## Calculated formation energy and elastic constant C33 of crystals that contain selenium

For 10 crystals that contain selenium, the table gives formation energy and elastic constant C33 as calculated with PBEsol in VASP.

| crystal | structure | formation energy (eV/atom) | C33 (GPa) |
|---|---|---|---|
| ZnSe3C | R-3c | 0.2726 | 62.64 |
| ZnHg2Se3 | P3m1 | -0.3204 | 94.80 |
| InAgSe2 | R-3m | -0.3262 | 99.48 |
| Pb3SeS2 | P-3m1 | -0.5455 | 82.98 |
| LiIn2AgSe4 | I-4 | -0.6059 | 53.44 |
| Zn6Se5S | P3m1 | -0.6794 | 129.40 |
| Mg3Hg2Se5 | I-4m2 | -0.8001 | 56.20 |
| MgZnSe2 | P-6m2 | -0.8095 | 76.74 |
| SrMnSeO6 | P312 | -1.7500 | 140.82 |
| Ba2CdSe2F2 | P-4m2 | -2.4452 | 61.22 |

The formation energy is highest for ZnSe3C and lowest for Ba2CdSe2F2, at 0.2726 eV/atom and -2.4452 eV/atom. Across this table, formation energy and elastic constant C33 are not clearly related. Averaged over the 4 crystals that contain zinc, the formation energy is -0.3842 eV/atom, against -1.0788 eV/atom for the others.